# Point defects in crystals that contain fluorine: defect formation energy and outward shift of the neighbours

Each row is one of 11 point defects in crystals that contain fluorine. The columns give defect formation energy and outward shift of the neighbours. Every value was calculated with SevenNet-0+D3(BJ), using SevenNet 0.13.0.

```
crystal,crystal structure,defect,defect formation energy (eV),mean outward shift of neighbours (Å)
LiHF2,R-3m,"F vacancy, −2% biaxial strain in the (0001) plane, cell of 31 atoms",6.1,-0.79
NaTeH6O6F,R3,"H vacancy (site 1 of 2), cell of 29 atoms",3.0,-0.03
Mg3ZnF8,Pmmm,"Zn-on-Mg antisite (site 2 of 3), cell of 36 atoms",3.8,0.04
AlF3,ReO3 type,"F vacancy, cell of 31 atoms",6.2,0.07
ZnF2,Pbcn,"F vacancy, cell of 23 atoms",4.4,0.10
KMgF3,cubic perovskite,"F vacancy, cell of 39 atoms",5.1,0.10
K2GeF6,P-3m1,"F vacancy, cell of 26 atoms",4.3,0.13
CsF,rock salt,"F vacancy, cell of 31 atoms",3.8,0.14
CdF2,fluorite,"Cd vacancy, cell of 23 atoms",7.3,0.19
Li2HfF6,P-31m,"F vacancy, cell of 26 atoms",6.2,0.23
CsKF2,P4/mmm,"K vacancy, cell of 31 atoms",3.8,0.30
```

The defect formation energy and the outward shift of the neighbours show no clear relation in this table. No crystal here exceeds the Cd vacancy in CdF2 in defect formation energy, at 7.3 eV. None falls below the H vacancy in NaTeH6O6F, at 3.0 eV.

Defects are treated as neutral. The reference for exchanged atoms is the pure elements.